Minimum direct gaps of crystals that contain sulfur

For 10 crystals that contain sulfur, the minimum direct gaps were calculated with HSE06@PBE in GPAW, and the results are collected below. All structures had been relaxed with rev-vdW-DF2 before the properties were calculated with a different method. The column with the mean atomic mass comes from the formula of each crystal, not from the calculations.

<table>
<tr><th>crystal</th><th>minimum direct gap (eV)</th><th>mean atomic mass (u)</th></tr>
<tr><td>NbReW2S8 (Pmm2)</td><td>1.74</td><td>75.3</td></tr>
<tr><td>Sn4Se5S3 (Cm)</td><td>1.39</td><td>80.5</td></tr>
<tr><td>Ge4Te3S (Pm)</td><td>0.68</td><td>88.2</td></tr>
<tr><td>Ge4TeSeS2 (Cm)</td><td>1.28</td><td>70.2</td></tr>
<tr><td>Mo2Te3S (Cm)</td><td>1.36</td><td>101.1</td></tr>
<tr><td>PbS (rock salt)</td><td>0.76</td><td>119.6</td></tr>
<tr><td>Ge2SbS2I3 (Cmcm)</td><td>1.36</td><td>89.0</td></tr>
<tr><td>ZnIn2S4 (P6_3mc)</td><td>1.24</td><td>60.5</td></tr>
<tr><td>Ge2SbAsS5 (P3m1)</td><td>0.76</td><td>55.8</td></tr>
<tr><td>SrSnS3 (R3m)</td><td>1.01</td><td>60.5</td></tr>
</table>

Of the crystals in the table, NbReW2S8 has the largest minimum direct gap, at 1.74 eV, while Ge4Te3S has the smallest, at 0.68 eV. In this table, the minimum direct gap and the mean atomic mass show no clear relation to each other.